## Comparing electronic permittivity and maximum zone-centre phonon frequency without LO shift across crystals of space group Pmc2_1

We calculated electronic permittivity and maximum zone-centre phonon frequency without LO shift for 6 crystals of space group Pmc2_1. The method was PBE and the program was VASP 6.6.1. The results are collected in the table below.

\begin{tabular}{lrr}
\hline
crystal & electronic relative permittivity & max. phonon at Γ, no LO shift (cm⁻¹) \\
\hline
LiTeH & 3.961 & 2057 \\
TiSiO4 & 2.699 & 1144 \\
GaAlN2 & 5.158 & 698 \\
MgZnO2 & 3.692 & 531 \\
CaF2 & 2.240 & 391 \\
MgZnTe2 & 6.914 & 250 \\
\hline
\end{tabular}

Knowing the electronic permittivity of a crystal here tells us little about its maximum zone-centre phonon frequency without LO shift. The two are not clearly related.